For 10 crystals that contain gallium, the table gives density and volume per atom as calculated with PET-OMat-S+D3(BJ) in UPET. Unlike the other columns, the mean atomic mass comes from the formula, not from the calculations.

| crystal | structure | density (g/cm³) | volume per atom (Å³) | mean atomic mass (u) |
|---|---|---|---|---|
| GaIn3Sb2As2 | Pmm2 | 5.56 | 30.171 | 101 |
| GaInAs2 | P-4m2 | 5.40 | 25.701 | 84 |
| Ga4InAs5 | I-4 | 5.32 | 23.985 | 77 |
| AlGa3O6 | Cm | 5.31 | 10.393 | 33 |
| AlGa4In3Se8 | P3m1 | 5.08 | 26.219 | 80 |
| AlGaIn4As3P3 | Cm | 4.82 | 25.083 | 73 |
| Ga3Se3N | P-62m | 3.97 | 27.489 | 66 |
| CsRbGa2BrCl5 | Imm2 | 3.50 | 29.187 | 61 |
| LiGaS2 | P-4m2 | 3.03 | 19.280 | 35 |
| Li3AlGa2S6 | C2 | 2.83 | 18.562 | 32 |

At the top of the range, GaIn3Sb2As2 reaches a volume per atom of 30.171 Å³. At the bottom stands AlGa3O6 with 10.393 Å³. On the whole, the crystals with a higher mean atomic mass are also those with a larger volume per atom, with some exceptions. Against the trend, the volume per atom of GaInAs2 (25.701 Å³) is smaller than that of CsRbGa2BrCl5 (29.187 Å³), even though the mean atomic mass of GaInAs2 is higher, 84 u against 61 u. Taking the 4 crystals that contain aluminium as one group, their mean volume per atom is 20.064 Å³, against 25.969 Å³ for the rest.